# Results for point defects in crystals that contain oxygen: maximum shift of a host atom and outward shift of the neighbours

The table lists the maximum shift of a host atom and outward shift of the neighbours of 13 point defects in crystals that contain oxygen, calculated with PET-OMat-S in UPET.

```
crystal     crystal structure                                                                     defect  max. shift of a host atom (Å)  mean outward shift of neighbours (Å)
TiVO4                    Cmmm  Ti-on-V antisite, +1% biaxial strain in the (001) plane, cell of 24 atoms                          0.016                                  0.01
Ba3ZrSn2O9             P4/mmm                                        Zr-on-Sn antisite, cell of 30 atoms                          0.025                                  0.01
InAgO2                   R-3m                                        Ag-on-In antisite, cell of 28 atoms                          0.052                                  0.05
CoPtO2                   R-3m                                        Pt-on-Co antisite, cell of 28 atoms                          0.096                                  0.09
IrRuW2O8                 Cmm2                           Ir-on-W antisite (site 2 of 2), cell of 24 atoms                          0.107                                  0.03
AlGaIn2O6               P-6m2                                        Ga-on-In antisite, cell of 30 atoms                          0.130                                 -0.13
ZnCdSnO4                 Imma                                        Cd-on-Zn antisite, cell of 28 atoms                          0.142                                  0.13
Cu7AgO4                  C2/m                          Ag-on-Cu antisite (site 4 of 4), cell of 36 atoms                          0.243                                  0.24
BiFeO3                    R3c                                        Bi-on-Fe antisite, cell of 30 atoms                          0.283                                  0.23
ScGaIn2O6                  R3                                               Ga vacancy, cell of 39 atoms                          0.286                                  0.25
ZrFe2PbO6                  R3                          Pb-on-Fe antisite (site 2 of 2), cell of 30 atoms                          0.307                                  0.30
Co2SiO4                spinel                                        Si-on-Co antisite, cell of 28 atoms                          0.368                                 -0.25
Ba2LuNbO6               Fm-3m                                        Lu-on-Ba antisite, cell of 30 atoms                          0.612                                 -0.07
```

A clear connection between the maximum shift of a host atom and the outward shift of the neighbours is not apparent in these data. Values of the maximum shift of a host atom range from 0.016 Å for the Ti-on-V antisite in TiVO4 to 0.612 Å for the Lu-on-Ba antisite in Ba2LuNbO6.